### Table of band gaps for crystals that contain hafnium

For 8 crystals that contain hafnium, the band gaps given below were calculated with PBE0 using VASP 6.6.1. The crystal structures were relaxed beforehand with PBE. The mean atomic mass is not a calculated result but follows directly from the chemical formula.

\begin{tabular}{lrr}
\hline
crystal & mean atomic mass (u) & band gap (eV) \\
\hline
HfSi3O8 (P-4) & 32.56 & 7.3 \\
Sr2HfTiO6 (I4/m) & 49.76 & 4.9 \\
Sr2HfTiO6 (Fm-3m) & 49.76 & 4.7 \\
Ba2HfTiO6 (P4mm) & 59.70 & 4.7 \\
Ba2HfTiO6 (Fm-3m) & 59.70 & 4.6 \\
Hf3TiO8 (P-4m2) & 59.28 & 4.5 \\
HfTiPb2O6 (Pmm2) & 73.68 & 4.4 \\
Ba4ZrHfSn2O12 (I4/mmm) & 62.42 & 4.2 \\
\hline
\end{tabular}

On the whole, the mean atomic mass falls as the band gap rises, though the trend admits exceptions. One departure from the trend concerns Ba2HfTiO6 (P4mm) and Hf3TiO8. The band gap is 4.7 eV for Ba2HfTiO6 (P4mm) and 4.5 eV for Hf3TiO8, while the mean atomic mass is 59.70 u and 59.28 u respectively, so the mean atomic mass of Ba2HfTiO6 (P4mm) is higher. The band gap ranges from 4.2 eV for Ba4ZrHfSn2O12 to 7.3 eV for HfSi3O8.